Density of states near the Fermi level, mean nearest-neighbour distance and work function for a set of films with (010) faces

We report here the density of states near the Fermi level, mean nearest-neighbour distance and work function of 11 films with (010) faces. Each value comes from a PBE calculation run in the unnamed code.

| crystal | crystal structure | film | DOS within 0.2 eV of the Fermi level (states/eV per atom) | mean nearest-neighbour distance (Å) | work function (eV) |
|---|---|---|---|---|---|
| Mn2WB4(010) | Immm | 6.2 Å | 0.43 | 1.946 | 4.94 |
| HfVSi4(010) | Amm2 | 7.1 Å | 0.42 | 2.481 | 4.55 |
| Pd2SiGe(010) | Pmc2_1 | 18.8 Å | 0.38 | 2.471 | 4.30 |
| Ti2AlSi(010) | – | 7 Å, Al at the surface | 0.91 | 2.528 | 4.25 |
| TiAl6Mo(010) | C2/m | 5.7 Å | 0.64 | 2.664 | 4.38 |
| FeCoB2(010) | P2_1/m | 4.5 Å | 0.75 | 1.940 | 5.08 |
| FeB(010) | Pnma | 5.9 Å | 0.94 | 1.920 | 4.86 |
| CuSn4(010) | Ccce | 6.0 Å | 0.55 | 2.761 | 3.77 |
| Ba5SrAl4Si4(010) | – | 10 Å, Sr at the surface | 0.66 | 2.879 | 2.87 |
| BaCa5(010) | C2/m | 12.0 Å | 1.42 | 3.939 | 2.83 |
| NiPdSi2(010) | Pmc2_1 | 5.9 Å | 0.57 | 2.352 | 4.26 |

When the crystals are compared pairwise, the one with the larger work function mostly has the smaller mean nearest-neighbour distance. Not every pair follows the rule. For HfVSi4(010) the work function is 4.55 eV and for NiPdSi2(010) it is 4.26 eV, yet the mean nearest-neighbour distance of HfVSi4(010) (2.481 Å) is larger than that of NiPdSi2(010) (2.352 Å).

If the table is split into the 3 crystals that contain boron and the remainder, the mean work function is 4.96 eV in the first group and 3.90 eV in the second. Of all entries, BaCa5(010) shows the smallest work function, 2.83 eV, and FeCoB2(010) the largest, 5.08 eV.